**Calculated effective hole mass, volume per atom, formation energy and density of crystals that contain aluminium**

The table below lists the effective hole mass, volume per atom, formation energy and density of 11 crystals that contain aluminium, all calculated with r2SCAN in VASP 6.6.1.

<table>
<tr><th>crystal</th><th>hole mass (mₑ)</th><th>volume per atom (Å³)</th><th>formation energy (eV/atom)</th><th>density (g/cm³)</th></tr>
<tr><td>Al3GaO6 (R3)</td><td>1.8</td><td>8.78</td><td>-3.0489</td><td>4.7</td></tr>
<tr><td>ScAlTl2F8 (I4/mmm)</td><td>1.5</td><td>15.71</td><td>-3.3829</td><td>5.6</td></tr>
<tr><td>Al5AuS8 (F-43m)</td><td>0.9</td><td>18.34</td><td>-1.0947</td><td>3.8</td></tr>
<tr><td>MgAl4CdS8 (F-43m)</td><td>0.9</td><td>19.14</td><td>-1.2666</td><td>3.1</td></tr>
<tr><td>YScAlN3 (C2/m)</td><td>0.4</td><td>11.67</td><td>-1.7099</td><td>4.8</td></tr>
<tr><td>Sc3AlN4 (C2/m)</td><td>0.4</td><td>10.71</td><td>-1.9320</td><td>4.2</td></tr>
<tr><td>Sc4AlN5 (Immm)</td><td>0.4</td><td>10.88</td><td>-1.9932</td><td>4.2</td></tr>
<tr><td>AlSbO3 (cubic perovskite)</td><td>0.3</td><td>10.28</td><td>-2.0482</td><td>6.4</td></tr>
<tr><td>AlGa2In2P5 (C222)</td><td>0.2</td><td>22.39</td><td>-0.4816</td><td>4.1</td></tr>
<tr><td>AlIn3SbAsP2 (Ima2)</td><td>0.1</td><td>27.21</td><td>-0.3649</td><td>4.8</td></tr>
<tr><td>AlGaInSb3 (Pm)</td><td>0.1</td><td>31.10</td><td>-0.2296</td><td>5.1</td></tr>
</table>

For the 3 entries that contain indium, the mean effective hole mass comes to 0.1 mₑ. For all other entries it is 0.8 mₑ. The effective hole mass and the formation energy mostly move in opposite directions here, with a few crystals out of step. An exception to watch for is Al5AuS8. Its effective hole mass of 0.9 mₑ is above the 0.3 mₑ of AlSbO3, and still its formation energy (-1.0947 eV/atom) is higher than that of AlSbO3 (-2.0482 eV/atom). MgAl4CdS8 and Sc4AlN5 are another exception: MgAl4CdS8 has the larger effective hole mass (0.9 mₑ against 0.4 mₑ), yet its formation energy is higher (-1.2666 eV/atom against -1.9932 eV/atom).